UPET calculations at the PET-MAD-S 1.6+D3(BJ) level gave the Poisson's ratio, elastic constant C44 and Debye temperature of 10 crystals that contain aluminium shown in the table.

| crystal | Poisson's ratio | C44 (GPa) | elastic Debye temperature (K) |
|---|---|---|---|
| ZnAlBS4 (I-4) | 0.279 | 54.4 | 433.1 |
| AlIn4Sb5 (R3m) | 0.293 | 19.8 | 207.8 |
| AlTlAsP (P3m1) | 0.308 | 23.3 | 257.2 |
| Al5As3P2 (I-4m2) | 0.257 | 56.6 | 433.1 |
| AlAs (zinc blende) | 0.260 | 52.9 | 382.7 |
| AlAgHg2Te4 (I-42m) | 0.370 | 18.8 | 145.6 |
| AlGa2As3 (P3m1) | 0.251 | 35.6 | 339.8 |
| Al5GaN6 (P31m) | 0.239 | 112.8 | 862.7 |
| Al2BAsP2 (I-4m2) | 0.242 | 72.7 | 554.9 |
| AlCd2AgS4 (I-42m) | 0.375 | 25.2 | 236.8 |

The elastic constant C44 is highest for Al5GaN6 (112.8 GPa) and lowest for AlAgHg2Te4 (18.8 GPa). The elastic constant C44 and the Debye temperature tend to increase together: crystals with a higher elastic constant C44 mostly have a higher Debye temperature. This does not hold for AlCd2AgS4 and AlTlAsP: AlCd2AgS4 has the higher elastic constant C44 of the two, 25.2 GPa compared with 23.3 GPa, while its Debye temperature of 236.8 K is lower than the 257.2 K of AlTlAsP.

Calculations of this kind do not show whether all of these crystals can be made. Some of them exist only on paper.